The following table contains the calculated maximum gap near the Fermi level and maximum atomic spin moment for 10 point defects in crystals that contain hafnium. All values were obtained with PBE in VASP 6.6.1. All crystal structures had been relaxed with PBEsol before these calculations.

| crystal | crystal structure | defect | max. gap near the Fermi level (eV) | max. spin moment of an atom (μB) |
|---|---|---|---|---|
| ZrHfSi2O8 | I-4m2 | Zr vacancy, cell of 47 atoms | 4.475 | 0.266 |
| Hf2GeO6 | C222 | B-doped, cell of 36 atoms | 3.847 | 0.183 |
| Hf3TiO8 | P-43m | Ta-doped, cell of 48 atoms | 3.482 | 0.304 |
| HfTiO4 | Pmn2_1 | Sc-doped, cell of 24 atoms | 3.440 | 0.117 |
| ZrHfO4 | P-4m2 | 6.25% N, −1% biaxial strain in the (001) plane | 3.251 | 0.415 |
| ZrHf3O8 | P-42m | Hf vacancy (site 2 of 2), cell of 23 atoms | 3.175 | 0.560 |
| Hf2TiVO8 | Pm | Cl-doped, cell of 24 atoms | 2.581 | 1.605 |
| HfTi3O8 | Cmmm | Ti vacancy (site 1 of 2), cell of 23 atoms | 2.136 | 0.438 |
| HfO2 | rutile | 25% N | 1.983 | 0.518 |
| HfSi4GeN8 | Pm | Si vacancy (site 2 of 4), cell of 41 atoms | 1.767 | 0.770 |

In most cases, a larger maximum atomic spin moment was accompanied by a smaller maximum gap near the Fermi level. Compared with Sc-doped HfTiO4, the Zr vacancy in ZrHfSi2O8 had a larger maximum atomic spin moment (0.266 μB against 0.117 μB) but a larger maximum gap near the Fermi level (4.475 eV against 3.440 eV), contrary to the trend. Averaged over the 3 crystals that contain zirconium, the maximum gap near the Fermi level was 3.634 eV, whereas the average over the rest was 2.748 eV.